The table below lists volume per atom, basal-plane phonon-limited resistivity at 300 K and density for 9 crystals that contain titanium, all calculated with r2SCAN in the unnamed plane-wave code.

```
crystal           volume per atom (Å³)  basal-plane phonon-limited resistivity at 300 K (μΩ cm)  density (g/cm³)
Ti2CuAg (P4/mmm)                  15.4                                                       28            7.181
Ti2CN (P-6m2)                     11.5                                                       40            4.383
Ti2RuMo (P4/mmm)                  15.0                                                       11            8.081
TiAl3 (I4/mmm)                    15.5                                                        9            3.440
TiVCN (P3m1)                       9.2                                                       38            5.609
TiTa3N4 (P-6m2)                   10.5                                                       40           12.733
TiW3 (P4/mmm)                     15.8                                                        7           15.719
Ti2CuW (P4/mmm)                   15.2                                                       31            9.390
ScTiN2 (P4/nmm)                   10.4                                                       45            4.836
```

- Crystals with a higher basal-plane phonon-limited resistivity at 300 K tend to have a smaller volume per atom.
- Against the trend, Ti2CN combines a higher basal-plane phonon-limited resistivity at 300 K than TiVCN (40 μΩ cm versus 38 μΩ cm) with a larger volume per atom (11.5 Å³ versus 9.2 Å³).
- A mean basal-plane phonon-limited resistivity at 300 K of 41 μΩ cm holds for the 4 crystals that contain nitrogen. For the remaining crystals it is 17 μΩ cm.
- Of the crystals listed, ScTiN2 has the highest basal-plane phonon-limited resistivity at 300 K, 45 μΩ cm, and TiW3 the lowest, 7 μΩ cm.